### Substitution energy and change in volume per atom of aluminium-doped crystals

The table below lists the substitution energy and change in volume per atom of 12 aluminium-doped crystals, as calculated with MACE-MPA-0 in MACE 0.3.16.

| crystal | crystal structure | defect | substitution energy (eV) | change in volume (%) |
|---|---|---|---|---|
| HfSnS4 | Imma | Al-doped, cell of 24 atoms | 2.6 | −2.60 |
| ScAgSn | P-62m | Al-doped, cell of 27 atoms | 0.1 | −1.44 |
| SiGeSn2O8 | P2 | Al-doped, cell of 48 atoms | −3.0 | −0.75 |
| HfC | P6_3/mmc | Al-doped, cell of 32 atoms | 2.6 | −0.66 |
| Nb | bcc | Al-doped, cell of 32 atoms | −0.5 | −0.61 |
| GaFeCo2 | Heusler | Al-doped, cell of 32 atoms | −0.4 | −0.09 |
| Si4Ge3C | Amm2 | Al-doped, cell of 32 atoms | −0.7 | 0.07 |
| SiGe4 | R3m | Al-doped, cell of 30 atoms | 0.3 | 0.42 |
| Ni | fcc | Al-doped, cell of 27 atoms | −1.5 | 0.47 |
| Si3Ge3N8 | P-6 | Al-doped, cell of 28 atoms | 0.5 | 1.56 |
| CoNi3Si8 | P4/mmm | Al-doped, cell of 48 atoms | 2.7 | 1.72 |
| FeCoSi4 | R-3m | Al-doped, cell of 24 atoms | 2.3 | 3.47 |

The values for substitution energy and change in volume per atom appear unrelated in this table. If the crystals that contain germanium are taken separately, their 4 values of substitution energy average −0.7 eV, whereas the others average 1.0 eV. The defect energies are for neutral defects, where atoms are exchanged with the pure elements.